The following 11 crystals of space group R-3m were calculated with MACE-MPA-0 in MACE, and the table gives their shear modulus and Debye temperature.

| crystal | shear modulus (GPa) | elastic Debye temperature (K) |
|---|---|---|
| Zr4HfCN4 | 148.22 | 607.5 |
| Mg2ScAl3O8 | 88.12 | 767.5 |
| Ti2AsC | 80.53 | 526.8 |
| Sn2SeS | 19.68 | 212.5 |
| CoNiGe4 | 40.85 | 318.0 |
| MoSn3S8 | 21.87 | 263.5 |
| TaVGe2 | 54.29 | 313.8 |
| Cs5AuSb2 | 5.86 | 101.1 |
| Ti3NbC4 | 196.86 | 889.2 |
| AlGa | 16.47 | 245.2 |
| MgZn3Sn2O8 | 53.56 | 443.5 |

In this table the shear modulus is highest for Ti3NbC4 and lowest for Cs5AuSb2, with values of 196.86 GPa and 5.86 GPa. A higher Debye temperature mostly goes with a higher shear modulus in this set. The tendency does not hold for Mg2ScAl3O8 compared with Zr4HfCN4. With a higher Debye temperature (767.5 K, against 607.5 K for Zr4HfCN4), Mg2ScAl3O8 has a lower shear modulus, 88.12 GPa against 148.22 GPa.